For 8 crystals that contain magnesium, the table gives the mean nearest-neighbour distance and minimum direct gap, as calculated with MS1 in VASP 6.6.1. Unlike the other columns, the mean atomic mass is not a result of the calculations but of the formula.

\begin{tabular}{lrrrr}
\hline
crystal & structure & mean atomic mass (u) & mean nearest-neighbour distance (Å) & minimum direct gap (eV) \\
\hline
MgS & rock salt & 28 & 2.6026 & 4.8 \\
MgS & NiAs type & 28 & 2.6071 & 4.6 \\
MgS & zinc blende & 28 & 2.4558 & 4.4 \\
LiMgP & half-Heusler & 21 & 2.5854 & 3.5 \\
MgZn3S4 & P3m1 & 44 & 2.3582 & 2.8 \\
MgGeP2 & I-42d & 40 & 2.3860 & 2.0 \\
MgZn3Se4 & P3m1 & 67 & 2.4736 & 1.9 \\
Mg3BN3 & P4/mmm & 18 & 1.7526 & 0.8 \\
\hline
\end{tabular}

Mean nearest-neighbour distance: maximum 2.6071 Å (MgS (NiAs type)), minimum 1.7526 Å (Mg3BN3). Crystals with a larger mean nearest-neighbour distance mostly have a larger minimum direct gap as well. MgZn3Se4 and MgZn3S4 go against this. MgZn3Se4 has the larger mean nearest-neighbour distance (2.4736 Å against 2.3582 Å), yet its minimum direct gap is smaller: 1.9 eV against 2.8 eV. MgS (zinc blende) and MgZn3Se4 have nearly the same mean nearest-neighbour distance (2.4558 Å and 2.4736 Å) but clearly different minimum direct gaps: 4.4 eV and 1.9 eV.